### Calculated work function and density of states near the Fermi level of films that contain aluminium

Values of work function and density of states near the Fermi level are given for 14 films that contain aluminium. All were obtained from LDA calculations performed with CP2K 2026.2. These calculations used structures relaxed in advance with PBEsol.

```
crystal          crystal structure                     film  work function (eV)  DOS within 0.2 eV of the Fermi level (states/eV per atom)
Al6Cu(100)                    C2/m                   11.2 Å                 4.2                                                      0.391
AlNi(110)                CsCl type                    6.1 Å                 4.8                                                      0.532
AlB3P4C8(110)                    –  11 Å, Al at the surface                 4.6                                                      0.131
Al2Ni(100)                    C2/m                   18.9 Å                 4.5                                                      0.416
Al2CoNi(110)                P4/mmm                    6.0 Å                 4.9                                                      0.679
Ti4Al2CN(10-10)              P-3m1                   10.4 Å                 3.7                                                      0.716
Al2Cu(001)                    P2/m                   19.6 Å                 4.4                                                      0.332
Al3NiCu(11-20)                P3m1                    6.1 Å                 4.7                                                      0.357
AlCu(11-20)                WC type                   13.8 Å                 4.3                                                      0.247
Y2Al3As2(001)                 C2/m                   21.0 Å                 3.9                                                      0.339
MnAl(110)                   P4/mmm                   11.6 Å                 4.7                                                      0.754
AlNi3(311)              Cu3Au type                    6.4 Å                 4.7                                                      1.143
AlCu4(10-11)                  R-3m                    4.5 Å                 4.7                                                      0.319
Mn2ZnAl(110)                P4/mmm                    5.7 Å                 4.4                                                      0.816
```

For these crystals, the work function and the density of states near the Fermi level appear unrelated. The mean work function is 4.7 eV for the 5 crystals that contain nickel and 4.3 eV for the rest. The largest and smallest values of the work function are those of Al2CoNi(110) (4.9 eV) and Ti4Al2CN(10-10) (3.7 eV).